## Screening crystals of space group P6/mmm that contain copper by basal-plane Drude plasma energy, lattice parameter a and formation energy

For each of 7 crystals of space group P6/mmm that contain copper, we calculated the basal-plane Drude plasma energy, lattice parameter a and formation energy with r2SCAN, using the unnamed code.

| crystal | basal-plane Drude plasma energy (eV) | a (Å) | formation energy (eV/atom) |
|---|---|---|---|
| LaCu2 | 5.643 | 4.301 | -0.1995 |
| CaCu5 | 5.577 | 5.040 | -0.1127 |
| TiCu2 | 4.626 | 4.218 | -0.1114 |
| Cu2Mo | 4.456 | 4.211 | 0.2707 |
| Cu2W | 3.673 | 4.173 | 0.4027 |
| Ni3CuSn2 | 3.189 | 5.097 | 0.0151 |
| TaCu2 | 2.684 | 4.237 | 0.0329 |

- Crystals with a higher formation energy tend to have a lower basal-plane Drude plasma energy, though not without exceptions.
- The trend has exceptions. Cu2Mo has a higher formation energy than Ni3CuSn2 (0.2707 eV/atom against 0.0151 eV/atom), yet its basal-plane Drude plasma energy, 4.456 eV, is higher than that of Ni3CuSn2, 3.189 eV.
- At the two ends of the basal-plane Drude plasma energy range stand LaCu2, at the top with 5.643 eV, and TaCu2, at the bottom with 2.684 eV.